# Crystals of space group C2/m: formation energy and minimum direct gap

For 15 crystals of space group C2/m, we calculated the formation energy and minimum direct gap. The calculations used PBEsol and were carried out in GPAW. The calculations did not produce the mean atomic mass. It follows from the formula of each crystal.

| crystal | formation energy (eV/atom) | mean atomic mass (u) | minimum direct gap (eV) |
|---|---|---|---|
| KSc2AgO4 | −2.51 | 37.61 | 2.757 |
| Na6LiCuS4 | −0.97 | 28.06 | 2.345 |
| InAg7S4 | −0.01 | 83.18 | 0.933 |
| AlInS3 | −0.80 | 47.60 | 0.987 |
| Pb7Te6Se | −0.38 | 163.93 | 0.514 |
| Sn2OF5 | −2.31 | 43.55 | 2.508 |
| Ge4Te3Se | −0.13 | 94.04 | 0.228 |
| Rb4PdPtC4 | 0.03 | 69.14 | 1.296 |
| Cs2SiS4 | −1.04 | 60.31 | 2.583 |
| Sr2TaAlS6 | −1.44 | 57.55 | 0.633 |
| Zr2HfSiO8 | −3.20 | 43.08 | 2.555 |
| HfTi3O8 | −3.18 | 37.51 | 1.968 |
| Si3Sn2 | 0.10 | 64.33 | 0.203 |
| Sc5In2N7 | −1.41 | 39.46 | 0.827 |
| ZrHf4O10 | −3.51 | 64.34 | 3.635 |

Crystals with a higher formation energy tend to have a smaller minimum direct gap. Compare Rb4PdPtC4 with Sr2TaAlS6. The formation energy is 0.03 eV/atom for Rb4PdPtC4 and −1.44 eV/atom for Sr2TaAlS6. The minimum direct gap is 1.296 eV for Rb4PdPtC4 and 0.633 eV for Sr2TaAlS6. So Rb4PdPtC4 has the higher formation energy but the larger minimum direct gap. The 5 crystals that contain oxygen have a mean minimum direct gap of 2.685 eV. The others average 1.055 eV. ZrHf4O10 has the largest minimum direct gap in the table. The smallest belongs to Si3Sn2.

A calculation does not prove that a crystal can be made. Some of the crystals here exist only on paper.